**Point defects in crystals that contain germanium: maximum atomic spin moment and maximum gap near the Fermi level**

This table covers maximum atomic spin moment and maximum gap near the Fermi level for 6 point defects in crystals that contain germanium. The numbers come from calculations. They were run in VASP with HSE03. Before these calculations, the structures were relaxed. The method for that step was PBEsol.

| crystal | crystal structure | defect | max. spin moment of an atom (μB) | max. gap near the Fermi level (eV) |
|---|---|---|---|---|
| CrGeTe3 | – | Sb-doped, sheet, cell of 30 atoms | 3.332 | 0.36 |
| SiGe5N8 | Pm | Ge vacancy (site 4 of 5), cell of 27 atoms | 0.625 | 1.40 |
| Si3Ge3N8 | P-6 | C-doped, cell of 28 atoms | 0.408 | 1.56 |
| TiGeO3 | – | Al-doped, sheet, cell of 30 atoms | 0.154 | 2.13 |
| GeAsSe | – | Ga-doped, sheet, cell of 24 atoms | 0.151 | 2.27 |
| SiGe2Sn3N8 | C2/m | Ga-doped, cell of 28 atoms | 0.135 | 1.81 |

The maximum gap near the Fermi level tends to go against the maximum atomic spin moment. Crystals whose maximum atomic spin moment is larger mostly have a maximum gap near the Fermi level that is smaller. An exception is Al-doped TiGeO3 compared with Ga-doped SiGe2Sn3N8. Its maximum atomic spin moment is larger: 0.154 μB versus 0.135 μB. Its maximum gap near the Fermi level is larger: 2.13 eV versus 1.81 eV. Ga-doped GeAsSe has the largest maximum gap near the Fermi level in the table, at 2.27 eV. Sb-doped CrGeTe3 has the smallest, at 0.36 eV.